For 11 crystals that contain sulfur, the density of states near the Fermi level, mean nearest-neighbour distance and formation energy given below were obtained from PBE calculations performed with VASP 6.6.1.

```
crystal     structure  DOS within 0.2 eV of the Fermi level (states/eV per atom)  mean nearest-neighbour distance (Å)  formation energy (eV/atom)
K2TaNbS6       P4/mmm                                                       0.34                               2.6325                     -0.9723
Nb2BiSbS4       P-3m1                                                       0.25                               2.5686                     -0.8139
Sc2Ni3S2         R-3m                                                       0.47                               2.3244                     -0.7657
Mg4As2S        P4/mmm                                                       0.41                               2.6545                     -0.5507
TaNbS5           I4mm                                                       0.45                               2.3309                     -0.5158
CoSbS          Pmn2_1                                                       0.19                               2.3500                     -0.3560
MgCu3Se2S2       P3m1                                                       0.80                               2.3331                     -0.3537
Cu2SO            R-3m                                                       0.53                               2.2371                     -0.2226
PtSO             Cmmm                                                       0.65                               2.1552                     -0.1668
K5AuCS            R3m                                                       0.85                               2.7810                      0.0036
Pt2SeS          P-6m2                                                       0.57                               2.6236                      0.0265
```

The formation energy is highest for Pt2SeS (0.0265 eV/atom) and lowest for K2TaNbS6 (-0.9723 eV/atom). Crystals with a higher density of states near the Fermi level tend to have a higher formation energy as well.

One departure from the trend involves Sc2Ni3S2 and CoSbS: Sc2Ni3S2 has the higher density of states near the Fermi level of the two (0.47 states/eV per atom versus 0.19 states/eV per atom) but the lower formation energy (-0.7657 eV/atom versus -0.3560 eV/atom). A further exception is found for MgCu3Se2S2 and Pt2SeS. Although MgCu3Se2S2 has the higher density of states near the Fermi level (0.80 states/eV per atom against 0.57 states/eV per atom), its formation energy is lower than that of Pt2SeS (-0.3537 eV/atom against 0.0265 eV/atom). For the 3 crystals that contain niobium, the mean formation energy amounts to -0.7673 eV/atom. The remaining crystals average -0.2982 eV/atom.